Using MACE-MPA-0 as implemented in MACE 0.3.16, we computed the volume per atom, Young's modulus and bulk modulus of 14 crystals of four elements. The table below summarizes these values.

| crystal | structure | volume per atom (Å³) | Young's modulus (GPa) | bulk modulus (GPa) |
|---|---|---|---|---|
| Ti4Cr4CN7 | Amm2 | 8.884 | 225.96 | 176.5 |
| Ni4CuAgTe8 | F-43m | 23.735 | 43.49 | 60.1 |
| Ni5Pd2IrSi8 | Cm | 13.112 | 186.45 | 162.4 |
| Mn2Pt3Ir3B2 | P4mm | 14.020 | 138.97 | 219.5 |
| Ba2ZnBiAs | Ima2 | 34.966 | 38.06 | 31.7 |
| CoNi6IrSi8 | Pm | 12.338 | 198.32 | 171.7 |
| ZrHf2W3N6 | P3 | 11.551 | 142.70 | 242.9 |
| Fe2NiMo2Si4 | P3m1 | 13.916 | 105.73 | 163.5 |
| NbVCN | Pm | 10.276 | 290.26 | 315.3 |
| ScAl3Ga4O12 | P1 | 10.762 | 200.28 | 159.7 |
| LaY5Ta2O14 | C2/m | 13.768 | 145.72 | 128.0 |
| InCuSeS | Pmm2 | 23.599 | 55.19 | 57.8 |
| Li4ZnAg2Si | R3m | 15.154 | 65.48 | 49.2 |
| InFeNiO4 | R3m | 12.324 | 134.25 | 139.4 |

- As a rule, though not without exceptions, a higher Young's modulus goes along with a smaller volume per atom in this set.
- Compare LaY5Ta2O14 with InFeNiO4. The Young's modulus is higher for LaY5Ta2O14 (145.72 GPa against 134.25 GPa), but the volume per atom of LaY5Ta2O14 is larger (13.768 Å³ against 12.324 Å³).
- Among these crystals, Ba2ZnBiAs has the largest volume per atom at 34.966 Å³, while Ti4Cr4CN7 has the smallest at 8.884 Å³.